Below are 7 crystals of two elements. Their density of states near the Fermi level and Fermi velocity come from PW91 calculations carried out in PySCF. The geometries come from an earlier relaxation with PBEsol. Only the mean atomic mass is taken from the formula. The other values are calculated.

| crystal | structure | DOS within 0.2 eV of the Fermi level (states/eV per atom) | mean Fermi velocity (×10⁵ m/s) | mean atomic mass (u) |
|---|---|---|---|---|
| SnP | I4mm | 0.25 | 13.71 | 74.84 |
| LaTl3 | Cu3Au type | 0.47 | 6.41 | 188.01 |
| LaS | rock salt | 0.47 | 8.49 | 85.48 |
| NiS | rock salt | 0.65 | 7.10 | 45.38 |
| NbP | rock salt | 0.71 | 7.08 | 61.94 |
| Ti2Co | antifluorite | 0.95 | 2.81 | 51.56 |
| NbP | zinc blende | 1.01 | 3.12 | 61.94 |

Crystals with a higher density of states near the Fermi level mostly have a lower Fermi velocity. For NiS and LaTl3, the density of states near the Fermi level is 0.65 states/eV per atom and 0.47 states/eV per atom, and the Fermi velocity is 7.10 ×10⁵ m/s and 6.41 ×10⁵ m/s. Here the crystal with the higher density of states near the Fermi level has the higher Fermi velocity, against the tendency.